# Table of Poisson's ratio, volume per atom, transverse speed of sound and Young's modulus for crystals of space group P2/m

All entries in the table come from PBEsol calculations in VASP and give the Poisson's ratio, volume per atom, transverse speed of sound and Young's modulus of 8 crystals of space group P2/m.

| crystal | Poisson's ratio | volume per atom (Å³) | transverse speed of sound (km/s) | Young's modulus (GPa) |
|---|---|---|---|---|
| Al2CuAu | 0.372 | 14.914 | 1.967 | 92.9 |
| PtSnTe4 | 0.340 | 26.949 | 1.594 | 56.8 |
| ScAlCu2O4 | 0.335 | 11.255 | 3.527 | 161.1 |
| SiGeSn2O8 | 0.281 | 10.373 | 4.305 | 295.3 |
| GaAlSb2 | 0.276 | 29.409 | 2.338 | 67.0 |
| ScAlIn2N4 | 0.257 | 11.210 | 4.216 | 295.9 |
| ScAlGa2N4 | 0.255 | 9.629 | 4.832 | 337.9 |
| FeSeS | 0.198 | 14.554 | 4.218 | 270.5 |

- The Young's modulus is usually lower where the volume per atom is larger.
- Compared with PtSnTe4, GaAlSb2 has a larger volume per atom (29.409 Å³ versus 26.949 Å³) and yet a higher Young's modulus (67.0 GPa versus 56.8 GPa).
- For ScAlCu2O4 and ScAlIn2N4, the volume per atom is almost the same, 11.255 Å³ and 11.210 Å³, whereas the Young's modulus is clearly different, 161.1 GPa and 295.9 GPa.
- The largest volume per atom in the table belongs to GaAlSb2 (29.409 Å³), the smallest volume per atom to ScAlGa2N4 (9.629 Å³).

The calculations say nothing about whether every one of these crystals can be made. Some are purely hypothetical.